We calculate the lattice parameter b, lattice parameter c and band gap of 6 crystals of space group Ibam with rev-vdW-DF2, using VASP 6.6.1, and collect the results in the table below.

```
crystal   b (Å)  c (Å)  band gap (eV)
SiSe2     9.422  5.897          1.422
SiS2      9.461  5.564          2.554
BeBr2    10.332  5.539          5.123
BeCl2     9.682  5.223          6.343
GeTe     13.466  4.063          0.000
GeSe     11.576  3.849          0.000
```

The lattice parameter c and the lattice parameter b run in opposite directions, with a larger lattice parameter c generally going with a smaller lattice parameter b. Compared with BeCl2, BeBr2 has a larger lattice parameter c (5.539 Å against 5.223 Å) but a larger lattice parameter b (10.332 Å against 9.682 Å), contrary to the trend.